Below are the band gaps for 8 crystals that contain sulfur, calculated with r2SCAN+rVV10 as implemented in VASP. The geometries used here come from an earlier relaxation with rev-vdW-DF2. The mean atomic mass does not depend on the calculations at all, as it is fixed by the formula.

\begin{tabular}{lrrr}
\hline
crystal & structure & band gap (eV) & mean atomic mass (u) \\
\hline
AsS & C2/c & 1.637 & 53 \\
WMo3S8 & Imm2 & 0.987 & 61 \\
GeSnS2 & Pmc2\_1 & 1.099 & 64 \\
PdReS4 & P2/m & 0.000 & 70 \\
ZrSn3Se5S3 & P3m1 & 0.840 & 78 \\
TaWS4 & P-6m2 & 0.000 & 82 \\
PdPtSe3S & P2\_1 & 0.468 & 95 \\
SnPbSeS & P3m1 & 0.779 & 109 \\
\hline
\end{tabular}

Crystals with a higher mean atomic mass tend to have a smaller band gap, though the trend is not strict. One pair that goes against the trend is SnPbSeS and PdReS4. The mean atomic mass is 109 u for SnPbSeS and 70 u for PdReS4, while the band gap is 0.779 eV and 0.000 eV, so the band gap of SnPbSeS is larger despite its higher mean atomic mass.